### Crystals of space group I4/mmm: calculated density and mean nearest-neighbour distance

Below are 7 crystals of space group I4/mmm. For each one, unnamed-code calculations at the r2SCAN level give the density and mean nearest-neighbour distance shown.

```
crystal   density (g/cm³)  mean nearest-neighbour distance (Å)
ThMn2               8.593                                2.759
TaSi2               9.048                                2.674
Ti3Pd2              7.375                                2.659
ThTc2Si2            9.036                                2.582
CuPb2H6             8.160                                1.995
Cd2SiO4             7.205                                1.926
ThNi2B2C            9.256                                1.891
```

The density goes up and down with no clear dependence on the mean nearest-neighbour distance. ThMn2 has the largest mean nearest-neighbour distance in the table, 2.759 Å, and ThNi2B2C has the smallest, 1.891 Å.